### Crystals that contain niobium: maximum atomic spin moment, density of states near the Fermi level and degree of spin polarisation near the Fermi level

Below are 6 crystals that contain niobium. The columns give their maximum atomic spin moment, density of states near the Fermi level and degree of spin polarisation near the Fermi level. These values come from revTPSS calculations in VASP 6.6.1. The geometry of each crystal was first relaxed with PBEsol. The column for mean atomic mass needs no calculation. It follows directly from the formula.

```
crystal             max. spin moment of an atom (μB)  DOS within 0.2 eV of the Fermi level (states/eV per atom)  mean atomic mass (u)  degree of spin polarisation (%)
Ba2NbFeO6 (P4/mmm)                              3.60                                                       0.23                  51.9                             42.8
NbCrCN (R3m)                                    2.10                                                       0.26                  42.7                             37.0
NbFePb2O6 (P4/mmm)                              3.34                                                       0.30                  65.9                             39.6
NbVO4 (Cmmm)                                    1.58                                                       0.43                  34.6                             79.6
NbCrN2 (P4/mmm)                                 2.38                                                       0.44                  43.2                              0.2
DyNbS4 (I-4m2)                                  4.62                                                       0.90                  63.9                             91.2
```

DyNbS4 has the largest maximum atomic spin moment in the table, at 4.62 μB. NbVO4 has the smallest, at 1.58 μB. Crystals with a larger maximum atomic spin moment mostly have a higher mean atomic mass as well. This is a tendency, not a strict rule. Compare Ba2NbFeO6 with NbFePb2O6. The maximum atomic spin moment is larger for Ba2NbFeO6, at 3.60 μB against 3.34 μB. The mean atomic mass of Ba2NbFeO6, 51.9 u, is nevertheless lower than that of NbFePb2O6, 65.9 u.